I calculated the elastic constant C12 and formation energy of 7 crystals of space group P4/mmm that contain cobalt with LDA, using the unnamed plane-wave code, and put the results in the table below.

| crystal | C12 (GPa) | formation energy (eV/atom) |
|---|---|---|
| Al3Co | 65 | −0.308 |
| Sc2AlCo | 93 | −0.458 |
| Sc2GaCo | 100 | −0.555 |
| Mn4Co3Pt | 128 | 0.097 |
| ZnCo6GeC2 | 154 | −0.128 |
| Mn4Co3Ni | 185 | 0.144 |
| Mn4FeCo3 | 216 | 0.118 |

Crystals with a higher elastic constant C12 mostly have a higher formation energy as well, though not in every case. One case that doesn't fit is Sc2GaCo compared with Al3Co. The elastic constant C12 of Sc2GaCo is 100 GPa and that of Al3Co is 65 GPa, but the formation energy of Sc2GaCo (−0.555 eV/atom) is lower than the −0.308 eV/atom of Al3Co.

Averaged over the 3 crystals that contain manganese, the formation energy is 0.120 eV/atom. For the rest it is −0.362 eV/atom. Mn4Co3Ni has the highest formation energy in the table at 0.144 eV/atom, and Sc2GaCo has the lowest formation energy at −0.555 eV/atom.